This table covers 11 point defects in crystals that contain mercury. For each crystal it gives the change in volume per atom and distance to the site's neighbours. The values come from calculations with PBE, run in VASP.

| crystal | crystal structure | defect | change in volume (%) | mean distance to neighbours (Å) |
|---|---|---|---|---|
| Hg6TeSe2S3 | P3m1 | 8.33% P | -0.281 | 2.4906 |
| MgHg4S5 | R3m | In-doped, cell of 30 atoms | 0.780 | 2.5259 |
| HgCdSe2 | P-4m2 | Cu-doped, +0.5% biaxial strain in the (001) plane, cell of 32 atoms | -2.046 | 2.4540 |
| Cd4HgS5 | R3m | N-doped, cell of 30 atoms | -2.980 | 2.2139 |
| Mg5Hg3 | P6_3/mcm | Zn-doped, cell of 32 atoms | -0.902 | 3.0113 |
| Cd3HgSe2S2 | Pmm2 | P-doped, cell of 32 atoms | -1.008 | 2.5044 |
| Al2HgS4 | spinel | In-doped, cell of 28 atoms | 1.067 | 2.5614 |
| Cd3HgTe4 | R3m | 6.25% As | -1.547 | 2.6313 |
| CdHg2S3 | P3m1 | Cu-doped, cell of 24 atoms | -3.305 | 2.3413 |
| Na2HgO2 | I4/mmm | Zn-doped, cell of 25 atoms | -2.401 | 2.1709 |
| ZnHgTeSe | Pmm2 | Br-doped, cell of 32 atoms | 0.829 | 2.9775 |

The table shows a tendency. The distance to the site's neighbours mostly grows with the change in volume per atom. Hg6TeSe2S3 with 8.33% P and Cd3HgTe4 with 6.25% As go against this tendency. The change in volume per atom of Hg6TeSe2S3 with 8.33% P is larger, at -0.281 % against -1.547 %. Yet its distance to the site's neighbours is smaller, at 2.4906 Å against 2.6313 Å. Zn-doped Mg5Hg3 has the largest distance to the site's neighbours in the table, at 3.0113 Å. Zn-doped Na2HgO2 has the smallest, at 2.1709 Å.